This table contains 10 crystals of space group R-3. For each, the elastic constant C13 and mean nearest-neighbour distance were calculated with PBEsol in VASP.

| crystal | C13 (GPa) | mean nearest-neighbour distance (Å) |
|---|---|---|
| CaMgSi2O6 | 32.6 | 1.8562 |
| Al6TeO12 | 157.7 | 1.8781 |
| GaInO3 | 120.0 | 1.9882 |
| InAgGe2O6 | 30.4 | 2.0004 |
| La2HfPbO6 | 44.1 | 2.1751 |
| Ca2ScBiO6 | 76.7 | 2.1362 |
| CdPdF6 | 28.4 | 1.9567 |
| LiBiH6 | 14.3 | 1.9229 |
| CaMgC2O6 | 61.8 | 1.4796 |
| Al3InO6 | 75.5 | 1.8899 |

In the table, the elastic constant C13 of Al6TeO12 (157.7 GPa) is the highest, and that of LiBiH6 (14.3 GPa) the lowest. The table shows no clear relation between the elastic constant C13 and the mean nearest-neighbour distance.